**Values of degree of spin polarisation near the Fermi level, density and mean nearest-neighbour distance for crystals of two elements**

Each row holds one of 13 crystals of two elements. The columns give degree of spin polarisation near the Fermi level, density and mean nearest-neighbour distance. The values come from calculations with LDA in Quantum ESPRESSO 7.5.

<table>
<tr><th>crystal</th><th>degree of spin polarisation (%)</th><th>density (g/cm³)</th><th>mean nearest-neighbour distance (Å)</th></tr>
<tr><td>FeO (rock salt)</td><td>62.0</td><td>6.48</td><td>2.10</td></tr>
<tr><td>MnCo3 (Cu3Au type)</td><td>35.5</td><td>9.86</td><td>2.40</td></tr>
<tr><td>Co2B (I4/mcm)</td><td>49.0</td><td>8.77</td><td>2.08</td></tr>
<tr><td>FeNi (P4/mmm)</td><td>17.4</td><td>9.18</td><td>2.43</td></tr>
<tr><td>MnS (rock salt)</td><td>28.4</td><td>5.24</td><td>2.40</td></tr>
<tr><td>CoO (rock salt)</td><td>66.2</td><td>7.28</td><td>2.04</td></tr>
<tr><td>MnNi (CsCl type)</td><td>45.5</td><td>8.34</td><td>2.45</td></tr>
<tr><td>VFe (CsCl type)</td><td>56.4</td><td>8.01</td><td>2.43</td></tr>
<tr><td>MnAs (Pnma)</td><td>50.8</td><td>8.16</td><td>2.31</td></tr>
<tr><td>CoNi7 (Fm-3m)</td><td>79.8</td><td>9.72</td><td>2.42</td></tr>
<tr><td>FeAs (NiAs type)</td><td>34.7</td><td>8.26</td><td>2.37</td></tr>
<tr><td>CrN (rock salt)</td><td>16.7</td><td>6.87</td><td>2.00</td></tr>
<tr><td>NiPt2 (fluorite)</td><td>16.0</td><td>16.76</td><td>2.44</td></tr>
</table>

No clear link between the mean nearest-neighbour distance and the degree of spin polarisation near the Fermi level appears in these data. The degree of spin polarisation near the Fermi level is highest for CoNi7 (79.8 %). It is lowest for NiPt2 (16.0 %).

The 4 crystals that contain cobalt have a mean degree of spin polarisation near the Fermi level of 57.6 %. For the others the mean is 36.4 %. The mean nearest-neighbour distance hardly separates FeNi (2.43 Å) from CoNi7 (2.42 Å). The degree of spin polarisation near the Fermi level does, at 17.4 % against 79.8 %.